The table below lists the Young's modulus, bulk modulus and maximum zone-centre phonon frequency without LO shift of 11 crystals that contain phosphorus, all of which I calculated with MACE-MPA-0 in MACE 0.3.16.

<table>
<tr><th>crystal</th><th>structure</th><th>Young's modulus (GPa)</th><th>bulk modulus (GPa)</th><th>max. phonon at Γ, no LO shift (cm⁻¹)</th></tr>
<tr><td>NiPO4</td><td>P3_121</td><td>42.49</td><td>25.94</td><td>879.4</td></tr>
<tr><td>AlB3P2N2</td><td>P3m1</td><td>218.13</td><td>175.45</td><td>804.7</td></tr>
<tr><td>Li2CeP2</td><td>P4/nmm</td><td>73.90</td><td>51.10</td><td>530.2</td></tr>
<tr><td>Ga2B3P5</td><td>Imm2</td><td>137.50</td><td>102.23</td><td>488.1</td></tr>
<tr><td>Al4GaIn2P7</td><td>Imm2</td><td>105.19</td><td>86.45</td><td>429.5</td></tr>
<tr><td>Mg2SiSnP4</td><td>C2</td><td>73.60</td><td>77.11</td><td>418.6</td></tr>
<tr><td>Al2Ga3Bi2P3</td><td>R3m</td><td>57.20</td><td>53.78</td><td>417.1</td></tr>
<tr><td>Al2GaIn2P5</td><td>Cm</td><td>99.33</td><td>82.73</td><td>414.8</td></tr>
<tr><td>Ni6Sn2P</td><td>P-62m</td><td>73.18</td><td>138.94</td><td>414.3</td></tr>
<tr><td>AlInBiP</td><td>R3m</td><td>47.48</td><td>52.86</td><td>383.7</td></tr>
<tr><td>Ga2InAsP2</td><td>P3m1</td><td>87.32</td><td>67.79</td><td>350.2</td></tr>
</table>

The maximum zone-centre phonon frequency without LO shift ranges from 350.2 cm⁻¹ for Ga2InAsP2 to 879.4 cm⁻¹ for NiPO4. I also checked whether the maximum zone-centre phonon frequency without LO shift depends on the Young's modulus, but the values in the table show no clear link. The mean maximum zone-centre phonon frequency without LO shift is 394.6 cm⁻¹ among the 4 crystals that contain indium and 564.6 cm⁻¹ among those that do not.